## Computed volume per atom, elastic constant C12, Grüneisen parameter and heat capacity at 300 K of crystals of three elements

Calculations with PET-OMAD-S in UPET give the volume per atom, elastic constant C12, Grüneisen parameter and heat capacity at 300 K of 7 crystals of three elements. The table collects the results.

\begin{tabular}{lrrrrr}
\hline
crystal & structure & volume per atom (Å³) & C12 (GPa) & Grüneisen parameter at 300 K & isobaric heat capacity at 300 K (J/(K·mol of atoms)) \\
\hline
RuWGe2 & Heusler & 14.3 & 174.5 & 2.7 & 24.5 \\
Co3PdSi4 & R3 & 11.3 & 150.1 & 2.1 & 22.2 \\
TaRuW2 & F-43m & 15.6 & 214.3 & 2.0 & 24.2 \\
Lu3InN & Pm-3m & 19.9 & 51.1 & 1.4 & 23.3 \\
K4ZnP2 & R-3m & 33.2 & 11.2 & 1.2 & 24.6 \\
GaCuTe2 & I-42d & 26.9 & 44.4 & 0.9 & 24.2 \\
AlGa2N3 & I-4m2 & 11.1 & 59.6 & 0.8 & 17.1 \\
\hline
\end{tabular}

A trend is visible. Crystals with a larger volume per atom mostly show a higher heat capacity at 300 K. Lu3InN is an exception. Its volume per atom is larger than that of RuWGe2 (19.9 Å³ against 14.3 Å³). Yet its heat capacity at 300 K, 23.3 J/(K·mol of atoms), is lower than that of RuWGe2, 24.5 J/(K·mol of atoms). The volume per atom reaches its maximum for K4ZnP2 and its minimum for AlGa2N3. The two values are 33.2 Å³ and 11.1 Å³. A similar volume per atom does not imply a similar heat capacity at 300 K. For Co3PdSi4 the values are 11.3 Å³ and 22.2 J/(K·mol of atoms). For AlGa2N3 they are 11.1 Å³ and 17.1 J/(K·mol of atoms).